In the following table, 9 crystals of space group P3m1 are compared by their volume per atom, formation energy, Young's modulus and density, as calculated with PBE+D3 in CP2K.

| crystal | volume per atom (Å³) | formation energy (eV/atom) | Young's modulus (GPa) | density (g/cm³) |
|---|---|---|---|---|
| Al3As2P | 22.269 | -0.54 | 108.72 | 3.253 |
| Al3SbAsP | 24.313 | -0.37 | 95.72 | 3.513 |
| AlIn2AsP2 | 25.072 | -0.34 | 83.15 | 4.343 |
| GaIn2Sb3 | 33.913 | -0.14 | 56.88 | 5.424 |
| AlTlAsP | 25.393 | -0.14 | 74.15 | 5.514 |
| Al2GePbI2 | 29.208 | -0.24 | 25.34 | 5.568 |
| GaInAsN | 19.479 | -0.12 | 83.02 | 5.828 |
| Cd2Hg2SeS3 | 26.633 | -0.43 | 37.87 | 6.244 |
| Ag2PbAsI | 27.921 | -0.16 | 18.89 | 7.431 |

Values of the Young's modulus extend from 108.72 GPa in the case of Al3As2P to 18.89 GPa in the case of Ag2PbAsI. A higher Young's modulus tends to go with a lower density, although the relation is not strict. The tendency does not hold for GaInAsN and GaIn2Sb3: GaInAsN has the higher Young's modulus of the two, 83.02 GPa against 56.88 GPa, but its density, 5.828 g/cm³, is higher than that of GaIn2Sb3, 5.424 g/cm³. The 4 crystals that contain phosphorus have a mean Young's modulus of 90.44 GPa, compared with 44.40 GPa for the rest.